## Crystals that contain hydrogen: density and volume per atom

Calculations with LDA in VASP 6.6.1 gave the density and volume per atom shown here. The table contains 14 crystals that contain hydrogen. The mean atomic mass follows directly from the formula of each crystal.

```
crystal           density (g/cm³)  mean atomic mass (u)  volume per atom (Å³)
LiH (P6_3/mmc)                0.8                   4.0                  8.61
LiH (NiAs type)               0.9                   4.0                  7.55
LiH (rock salt)               0.9                   4.0                  7.41
ZrH3 (ReO3 type)              2.8                  23.6                 13.91
Mg2FeH6 (Fm-3m)               3.0                  12.3                  6.83
CaHBr (P4/nmm)                3.8                  40.3                 17.72
CsH (rock salt)               3.9                  67.0                 28.57
CsH (NiAs type)               3.9                  67.0                 28.50
Ti2H (Pn-3m)                  4.5                  32.2                 11.83
ZrH2 (rutile)                 5.4                  31.1                  9.51
TeH (rock salt)               7.4                  64.3                 14.46
NbH (Cmme)                    7.8                  47.0                 10.02
NiH (rock salt)               8.2                  29.9                  6.01
Ta2H (C222)                  16.1                 121.0                 12.44
```

A larger volume per atom tends to go with a higher mean atomic mass. The rule does not hold for every pair. Against the trend, the mean atomic mass of LiH (P6_3/mmc) is lower than that of NiH, at 4.0 u against 29.9 u. This holds although the volume per atom of LiH (P6_3/mmc) is larger, at 8.61 Å³ against 6.01 Å³. The 3 crystals that contain lithium have a mean volume per atom of 7.86 Å³. The other crystals have a mean of 14.53 Å³. The volume per atom ranges from 6.01 Å³ for NiH to 28.57 Å³ for CsH (rock salt).